This file holds band gap, ionisation energy and electron affinity for 8 films that contain cadmium. The values come from optB86b-vdW calculations run in VASP 6.6.1. Before these calculations, all structures had been relaxed with PBEsol.

| crystal | crystal structure | film | band gap (eV) | ionisation energy (eV) | electron affinity (eV) |
|---|---|---|---|---|---|
| CaCd2Sb2(10-11) | P-3m1 | 14.2 Å | 0.430 | 4.488 | 4.1 |
| CdPbTe2(11-20) | R-3m | 4.4 Å | 1.003 | 5.005 | 4.0 |
| CdPbSeS(11-20) | R3m | 8.2 Å | 1.234 | 5.016 | 3.8 |
| HgCdTe2(11-20) | P3m1 | 4.6 Å | 1.836 | 5.438 | 3.6 |
| ZnCdSeS(11-20) | R3m | 12.0 Å | 1.432 | 5.774 | 4.3 |
| ZnCd4Se2S3(100) | Imm2 | 8.2 Å | 1.640 | 6.020 | 4.4 |
| Cd2SeS(11-20) | P3m1 | 8.4 Å | 1.704 | 6.081 | 4.4 |
| MgCd2S3(11-20) | P3m1 | 8.2 Å | 2.113 | 6.289 | 4.2 |

The table shows a trend. Where the ionisation energy is higher, the band gap is mostly larger. The trend does not hold for ZnCd4Se2S3(100) and HgCdTe2(11-20). Ionisation energy: 6.020 eV for ZnCd4Se2S3(100), 5.438 eV for HgCdTe2(11-20). Band gap: 1.640 eV for ZnCd4Se2S3(100), 1.836 eV for HgCdTe2(11-20). So ZnCd4Se2S3(100) has the higher ionisation energy, but its band gap is smaller.

For the 5 crystals that contain sulfur, the band gap averages 1.625 eV. For the remaining crystals it averages 1.090 eV. The band gap is largest for MgCd2S3(11-20) and smallest for CaCd2Sb2(10-11). The values are 2.113 eV and 0.430 eV.